Calculated values of the volume per atom, Poisson's ratio and Debye temperature are reported here for 13 crystals that contain carbon. All calculations used GFN1-xTB as implemented in tblite 0.8.0.

```
crystal	structure	volume per atom (Å³)	Poisson's ratio	elastic Debye temperature (K)
Si7SnC8	Pm	11.502	0.239	849.1
Si9GePb2C12	P3m1	12.103	0.240	691.0
Si4SnC5	Cm	11.598	0.241	788.5
HfTi6C7	R-3m	10.080	0.266	709.1
Ti2VC3	Immm	9.212	0.287	766.4
Ge3C	Cm	18.267	0.294	350.3
Ti4CN3	Pm-3m	9.373	0.295	729.7
Ti5CN4	C2/m	9.324	0.303	705.7
Si2Ge5C	P-42m	20.757	0.307	357.9
Si9Sn2C	P3	20.710	0.308	437.0
ZrSi3C4	Amm2	12.462	0.323	621.4
Si3Ge2SnC2	Cmm2	16.296	0.325	419.0
Si5SnC2	Amm2	16.544	0.351	428.7
```

Debye temperature and volume per atom broadly run against each other in this set, with a higher Debye temperature usually matched by a smaller volume per atom. The tendency does not hold for Si4SnC5 compared with Ti5CN4. Although the Debye temperature of Si4SnC5 is higher, 788.5 K as opposed to 705.7 K, its volume per atom of 11.598 Å³ is larger than the 9.324 Å³ of Ti5CN4. A further exception concerns Si7SnC8 and Ti2VC3. Si7SnC8 has the higher Debye temperature (849.1 K against 766.4 K), yet its volume per atom (11.502 Å³) is larger than that of Ti2VC3 (9.212 Å³). A mean Debye temperature of 454.6 K is found for the 4 entries that contain germanium, as against 670.6 K for the others.